## Computed maximum zone-centre phonon frequency without LO shift, minimum direct gap and mean nearest-neighbour distance across crystals that contain indium

This table summarizes maximum zone-centre phonon frequency without LO shift, minimum direct gap and mean nearest-neighbour distance of 18 crystals that contain indium, as computed at the LDA level with VASP 6.6.1.

```
crystal     structure  max. phonon at Γ, no LO shift (cm⁻¹)  minimum direct gap (eV)  mean nearest-neighbour distance (Å)
Al2InP3         I-4m2                                432.93                      1.7                                2.388
ScInO3           P3m1                                575.00                      2.4                                2.098
ZnIn2Se2S2       Cmm2                                318.31                      0.9                                2.393
In4AsP3          Pmm2                                333.15                      0.3                                2.536
In2O3            R-3c                                607.98                      1.3                                2.114
Li5InTeN2      P4/mmm                                793.98                      0.9                                2.109
In3AsP2        P6_3mc                                331.90                      0.2                                2.543
AlIn2N3         P-3m1                                619.03                      1.4                                2.185
Al2InP3          P3m1                                442.16                      1.9                                2.377
ScInS3       P6_3/mmc                                426.03                      1.0                                2.502
Sc2InN3        I4/mmm                                582.97                      0.4                                2.199
InSe         P6_3/mmc                                229.02                      0.3                                2.623
InB3N4          P-43m                               1013.37                      3.4                                1.694
ScInCu2O4       P-3m1                                760.47                      1.2                                1.880
GaIn3P4         P-43m                                334.47                      0.8                                2.424
La2GaInO6      P4/mmm                                842.89                      2.3                                2.099
Al5InSb6         P31m                                318.87                      0.8                                2.661
Sc2GaIn2N5        R3m                                634.83                      2.0                                2.212
```

Crystals with a larger minimum direct gap tend to have a smaller mean nearest-neighbour distance. This does not hold for Al2InP3 (I-4m2) and Li5InTeN2: Al2InP3 (I-4m2) has the larger minimum direct gap (1.7 eV against 0.9 eV), but its mean nearest-neighbour distance is larger (2.388 Å against 2.109 Å). Likewise, ScInS3 shows a larger minimum direct gap than Sc2InN3 (1.0 eV versus 0.4 eV), while its mean nearest-neighbour distance (2.502 Å) is larger than that of Sc2InN3 (2.199 Å). With 3.4 eV, the minimum direct gap of InB3N4 is the largest in the set. At the other end, In3AsP2 has 0.2 eV.

No conclusion on whether these crystals can be made follows from the calculations, and some have never been made.